## Films with (010) faces: work function and density of states near the Fermi level

The table below gives the work function and density of states near the Fermi level of 10 films with (010) faces, calculated with r2SCAN+rVV10 in VASP 6.6.1. Before these calculations, the structures were relaxed with PBE.

\begin{tabular}{lrrrr}
\hline
crystal & crystal structure & film & work function (eV) & DOS within 0.2 eV of the Fermi level (states/eV per atom) \\
\hline
TiMo2(010) & Fmmm & 4.6 Å & 4.607 & 1.485 \\
NbWSi4(010) & Cmmm & 4.0 Å & 4.545 & 0.962 \\
TiAlAs(010) & Fdd2 & 6.7 Å & 3.994 & 0.812 \\
WMo(010) & Cmmm & 9.0 Å & 4.885 & 0.725 \\
Hf4CN(010) & Cmmm & 11.4 Å & 3.600 & 0.669 \\
W3Si5Ge(010) & Fmm2 & 6.9 Å & 4.415 & 0.626 \\
NiPtGe2(010) & Pmc2\_1 & 6.1 Å & 4.835 & 0.609 \\
CuSe2(010) & Pnnm & 9.3 Å & 5.327 & 0.514 \\
TaW2CN2(010) & Amm2 & 8.8 Å & 4.843 & 0.405 \\
ZrHfH4(010) & C2/m & 5.3 Å & 2.750 & 0.316 \\
\hline
\end{tabular}

The density of states near the Fermi level does not follow the work function in any clear way here. TiMo2(010) and NbWSi4(010) have nearly the same work function (4.607 eV and 4.545 eV) but clearly different values of density of states near the Fermi level (1.485 states/eV per atom and 0.962 states/eV per atom). The density of states near the Fermi level is highest for TiMo2(010) and lowest for ZrHfH4(010), at 1.485 states/eV per atom and 0.316 states/eV per atom.